The table lists the band gaps of 15 crystals that contain fluorine, calculated with r2SCAN in the unnamed code. Before these calculations, the structures had been relaxed with PBE. Unlike the other columns, the mean atomic mass comes from the formula alone and was not calculated.

| crystal | structure | band gap (eV) | mean atomic mass (u) |
|---|---|---|---|
| ZnCdCu2F8 | Cmme | 1.87 | 38.07 |
| NiCuF4 | Cmmm | 0.00 | 33.04 |
| Cu2AgF4 | Cmmm | 0.00 | 44.42 |
| CsInBrF2 | Imm2 | 3.34 | 73.13 |
| Pb2BrClF2 | P4mm | 3.46 | 94.62 |
| ZnCdCu2F8 | I422 | 1.96 | 38.07 |
| PdF2 | rutile | 0.00 | 48.14 |
| Zr2Pb2N3F3 | Pmmm | 0.00 | 69.59 |
| Cs4NbPtF12 | P-3m1 | 0.00 | 58.20 |
| Ba2Cd2BiAsF2 | P4mm | 0.79 | 102.67 |
| Au4N3F3 | C2 | 0.21 | 88.69 |
| Rb4CrPtF12 | R-3m | 0.00 | 45.38 |
| Li2AgF4 | Cmmm | 0.00 | 28.25 |
| AlCuF4 | Cmmm | 1.06 | 27.75 |
| FeCuRh2F12 | P-1 | 0.18 | 34.57 |

Sorting the crystals by mean atomic mass leaves the band gap without any clear order, so the two appear unrelated in this set.